# Volume per atom and density computed for a set of crystals that contain tantalum

The volume per atom and density of 7 crystals that contain tantalum were computed at the PBE+D3(BJ) level with VASP 6.6.1. The table below collects the results.

```
crystal            volume per atom (Å³)  density (g/cm³)
TaTeS (R3m)                        21.9             8.59
TaMo3Se2S6 (Pm)                    18.2             6.21
TaPt3Se2S6 (P2/m)                  18.9             8.17
Ta2NbReS8 (P3m1)                   18.4             6.76
Ta2Te2SeS (P3m1)                   22.5             8.96
Ta2O5 (P2_1/m)                     12.5             8.39
TaPtSe4 (C2/c)                     21.4             8.95
```

Ta2Te2SeS had the largest volume per atom in the table (22.5 Å³), and Ta2O5 had the smallest volume per atom (12.5 Å³). Crystals with a larger volume per atom mostly had a higher density as well.

Against this tendency, the density of Ta2NbReS8 (6.76 g/cm³) was lower than that of Ta2O5 (8.39 g/cm³), even though its volume per atom was larger (18.4 Å³ against 12.5 Å³). Each density was computed from two quantities, the mean atomic mass in u and the volume per atom in Å³. Their quotient, multiplied by 1.6605, gave the density in g/cm³.